### Table of minimum direct gaps: crystals of space group P2/m

This table holds calculated minimum direct gaps for 9 crystals of space group P2/m. The calculations were done in GPAW 26.7.0 at the GLLB-SC level. Before these calculations, all structures were relaxed with PBE. The mean atomic mass in the table is not a result of the calculations. It follows directly from the formula.

<table>
<tr><th>crystal</th><th>minimum direct gap (eV)</th><th>mean atomic mass (u)</th></tr>
<tr><td>SrCaLi8B4O12</td><td>8.352</td><td>16.1</td></tr>
<tr><td>Hf3SiO8</td><td>5.801</td><td>57.6</td></tr>
<tr><td>TaNbO5</td><td>4.956</td><td>50.6</td></tr>
<tr><td>Ti3SiO8</td><td>3.390</td><td>25.0</td></tr>
<tr><td>ScAlIn2N4</td><td>2.315</td><td>44.7</td></tr>
<tr><td>ZnGaS2Cl</td><td>1.962</td><td>46.9</td></tr>
<tr><td>RuOsAs4</td><td>1.182</td><td>98.5</td></tr>
<tr><td>ZnSnPb6Te8</td><td>1.112</td><td>153.0</td></tr>
<tr><td>Y4As3F3</td><td>0.918</td><td>63.7</td></tr>
</table>

In most cases, the crystals with a higher mean atomic mass are those with a smaller minimum direct gap. Compare Hf3SiO8 with ScAlIn2N4. The mean atomic mass of Hf3SiO8 is higher (57.6 u against 44.7 u), while its minimum direct gap is larger (5.801 eV against 2.315 eV), contrary to the tendency. Averaged over the 4 crystals that contain oxygen, the minimum direct gap is 5.625 eV. The remaining crystals give a mean of 1.498 eV.